Table of distance to the site's neighbours and change in volume per atom for point defects in crystals that contain oxygen

The data set covers 11 point defects in crystals that contain oxygen. For each crystal it gives distance to the site's neighbours and change in volume per atom, calculated with PBEsol using the unnamed code.

| crystal | crystal structure | defect | mean distance to neighbours (Å) | change in volume (%) |
|---|---|---|---|---|
| MgAl2O4 | Cmcm | Na-doped, cell of 42 atoms | 2.230 | 0.96 |
| NaHO | P2_1/m | 25% Ba | 2.818 | 55.00 |
| Ta2O5 | Pmmn | 6.25% Al | 1.916 | -0.92 |
| Na2Nb4O11 | C2/m | Cu-doped, cell of 34 atoms | 2.311 | 0.18 |
| SrZrO3 | Pnma | 8.33% P | 2.521 | 7.20 |
| LiTaO3 | R3c | Al-doped, cell of 40 atoms | 1.948 | 0.38 |
| PbTiO3 | P4mm | Sb-doped, +2% biaxial strain in the (001) plane, cell of 40 atoms | 1.995 | -0.38 |
| BaLa2PdO5 | P4/mbm | Se-doped, cell of 36 atoms | 2.290 | 3.97 |
| Y2O3 | P-3m1 | Se-doped, cell of 45 atoms | 2.729 | 3.53 |
| SrCu2O3 | Cmmm | 8.33% F | 2.065 | 0.91 |
| ZrO2 | P2_1/c | 25% Lu | 2.228 | 2.81 |

The change in volume per atom ranges from -0.92 % for Ta2O5 with 6.25% Al to 55.00 % for NaHO with 25% Ba. A larger distance to the site's neighbours tends to go with a larger change in volume per atom. Cu-doped Na2Nb4O11 and ZrO2 with 25% Lu are one exception to this. The distance to the site's neighbours of Cu-doped Na2Nb4O11 is larger (2.311 Å against 2.228 Å). Its change in volume per atom is smaller (0.18 % against 2.81 %).